Crystals that contain silicon compared by density and volume per atom

We calculated the density and volume per atom of 14 crystals that contain silicon with LDA. The calculations used VASP. The table gives the results. Mean atomic masses are taken from the formula alone.

\begin{tabular}{lrrr}
\hline
crystal & density (g/cm³) & volume per atom (Å³) & mean atomic mass (u) \\
\hline
Ta2Si (I4/mcm) & 13.88 & 15.55 & 130.0 \\
HfSi (zinc blende) & 6.59 & 26.01 & 103.3 \\
NiSi (Pnma) & 6.24 & 11.54 & 43.4 \\
NbSi2 (P6\_422) & 5.83 & 14.16 & 49.7 \\
Si3Sn (Cu3Au type) & 4.80 & 17.54 & 50.7 \\
VSi (rock salt) & 4.76 & 13.79 & 39.5 \\
TiSi2 (P6/mmm) & 4.28 & 13.45 & 34.7 \\
SiGe (wurtzite) & 4.03 & 20.76 & 50.4 \\
SiGe (P4\_122) & 4.01 & 20.85 & 50.4 \\
SrSi (Cmcm) & 3.70 & 25.97 & 57.9 \\
SiB2 (P6\_3/mmc) & 3.05 & 9.01 & 16.6 \\
SiO2 (P3\_121) & 2.72 & 12.21 & 20.0 \\
Si7C (Pm) & 2.57 & 16.85 & 26.1 \\
CaAlSiH (P3m1) & 2.47 & 16.19 & 24.0 \\
\hline
\end{tabular}

The density is highest for Ta2Si, at 13.88 g/cm³, and lowest for CaAlSiH, at 2.47 g/cm³. Mean atomic mass and density mostly rise together. A higher mean atomic mass usually comes with a higher density. An exception is SrSi. Its mean atomic mass of 57.9 u is higher than the 43.4 u of NiSi. Its density of 3.70 g/cm³ is lower than the 6.24 g/cm³ of NiSi. SrSi has heavier atoms than NiSi, yet a lower density. Its volume per atom of 25.97 Å³, against 11.54 Å³ for NiSi, accounts for this. SiGe (P4_122) and VSi also break the trend. SiGe (P4_122) has the higher mean atomic mass (50.4 u vs. 39.5 u), yet its density is lower than that of VSi (4.01 g/cm³ vs. 4.76 g/cm³). SiGe (P4_122) is less dense than VSi despite its heavier atoms. The reason is the room they take up: the volume per atom is 20.85 Å³, against 13.79 Å³ for VSi.